# Data set of crystals of space group P3m1 with volume per atom and density

With PBEsol in GPAW 26.7.0, the volume per atom and density were calculated for 18 crystals of space group P3m1. The table collects the results. Of the listed quantities, only the mean atomic mass is not a calculated result, since the formula fixes it.

| crystal | volume per atom (Å³) | density (g/cm³) | mean atomic mass (u) |
|---|---|---|---|
| Ti2CN | 9.69 | 5.2 | 30.44 |
| Zr2Si3C5 | 12.58 | 4.3 | 32.68 |
| VMnAsP | 13.53 | 6.5 | 52.94 |
| Mg3Zn3Se5S | 23.62 | 4.1 | 58.00 |
| Co2Pd2SiGe | 12.75 | 9.4 | 71.90 |
| LuCuNCl | 16.70 | 7.2 | 71.99 |
| AlIn2SbP2 | 26.33 | 4.6 | 73.39 |
| Ta2CrMoP4 | 14.32 | 9.2 | 79.22 |
| Al6CoPt3 | 15.31 | 8.7 | 80.61 |
| Ge11Sn5 | 26.41 | 5.5 | 87.03 |
| CaZn2BiAs | 23.42 | 6.4 | 90.95 |
| ZrHfNbSe6 | 21.91 | 7.0 | 92.94 |
| GaIn2SbAs2 | 28.34 | 5.6 | 95.16 |
| Mg2Hg4Te3S3 | 28.96 | 6.4 | 110.83 |
| CoPt4Ru2Si2Ge2 | 14.87 | 12.6 | 112.98 |
| SiPb | 24.85 | 7.9 | 117.64 |
| In2AgAuPd2 | 17.07 | 12.1 | 124.55 |
| CaPb2BiAs | 31.55 | 7.8 | 147.68 |

Across the table, a larger volume per atom is mostly found in crystals whose mean atomic mass is higher. One exception is CoPt4Ru2Si2Ge2: its mean atomic mass is higher than that of AlIn2SbP2 (112.98 u against 73.39 u), yet its volume per atom is smaller, at 14.87 Å³ against 26.33 Å³. Similar mean atomic mass (71.99 u for LuCuNCl, 73.39 u for AlIn2SbP2) goes here with a clearly different volume per atom (16.70 Å³ and 26.33 Å³). Whether every crystal listed here can actually be made is not something these calculations show, and some are known only on paper.